Band gaps in a set of crystals that contain sulfur

Below are the band gaps of 8 crystals that contain sulfur. We calculated them with PBEsol+D3(BJ), using GPAW 26.7.0. The structures were relaxed beforehand with PBE+D3(BJ). Bear in mind that the mean atomic mass is not a computed value. The formula fixes it. With PBEsol+D3(BJ), calculated band gaps tend to fall below measured values.

| crystal | structure | band gap (eV) | mean atomic mass (u) |
|---|---|---|---|
| GaCuSb2S5 | P3m1 | 0.000 | 60 |
| Sn2SeS3 | Pmc2_1 | 0.595 | 69 |
| Ga4TeSe2S | P3m1 | 0.507 | 75 |
| In4TeSe2S | P3m1 | 0.177 | 97 |
| Ga2In2Se3S | P3m1 | 0.512 | 80 |
| Sn2Se3S | P2/m | 0.460 | 84 |
| SnS2 | rutile | 0.000 | 61 |
| Al4TeSe2S | P3m1 | 0.505 | 53 |

Going down a group gives no steady trend here: Al4TeSe2S 0.505 eV, Ga4TeSe2S 0.507 eV, In4TeSe2S 0.177 eV. The band gap does not rise or fall all the way. These crystals show no clear relation between mean atomic mass and band gap.